## Summary of energy above the bulk, work function and mean nearest-neighbour distance in sheets that contain platinum

Below are 6 sheets that contain platinum with their energy above the bulk, work function and mean nearest-neighbour distance, all computed at the PBE+D3(BJ) level using VASP.

| crystal | form | energy above the bulk (J/m²) | work function (eV) | mean nearest-neighbour distance (Å) |
|---|---|---|---|---|
| Pt3Te2 | 3 layers | 0.8 | 3.758 | 2.646 |
| Pt2Se3S | 2 layers | 0.7 | 4.607 | 2.462 |
| VPt3Se8 | 2 layers | 0.7 | 5.189 | 2.502 |
| PtSe2 | 5 layers | 0.7 | 4.772 | 2.523 |
| HfTaPtSe6 | single layer | 0.5 | 4.569 | 2.549 |
| PtTe | single layer | 1.0 | 4.587 | 2.604 |

Broadly, a larger mean nearest-neighbour distance goes with a smaller work function in this set. Compare VPt3Se8 and Pt2Se3S: VPt3Se8 has the larger mean nearest-neighbour distance, 2.502 Å against 2.462 Å, yet its work function of 5.189 eV is larger than the 4.607 eV found for Pt2Se3S. Of all entries, VPt3Se8 has the largest work function, at 5.189 eV, and Pt3Te2 the smallest, at 3.758 eV.